The following table brings together 11 crystals that contain zinc, with volume per atom, band gap and density for each, as calculated with AM05 in the program SIESTA 5.4.2.

| crystal | volume per atom (Å³) | band gap (eV) | density (g/cm³) |
|---|---|---|---|
| ZnHg2Te3 (P3m1) | 33.802 | 0.00 | 7.0 |
| ZnCdTe2 (P6_3mc) | 31.855 | 0.85 | 5.6 |
| La6ZnInC2 (P4/mmm) | 27.472 | 0.00 | 6.3 |
| ZnCd3S4 (P-43m) | 23.678 | 1.46 | 4.7 |
| Zn4Se3S (P-43m) | 22.240 | 1.57 | 5.0 |
| Zn3In (I4/mmm) | 16.378 | 0.00 | 7.9 |
| Zn3Cd (I4/mmm) | 15.442 | 0.00 | 8.3 |
| Zn13Fe (C2/m) | 13.254 | 0.00 | 8.1 |
| Zn3CdO4 (Pm) | 12.940 | 0.41 | 6.0 |
| Zn4CdO5 (I-4m2) | 12.649 | 0.50 | 6.0 |
| ZnGeN2 (P3m1) | 11.649 | 0.00 | 5.9 |

At one end of the range stands ZnHg2Te3, whose volume per atom of 33.802 Å³ is the largest here. At the other end is ZnGeN2, with 11.649 Å³. No consistent relation between the volume per atom and the band gap emerges from these values.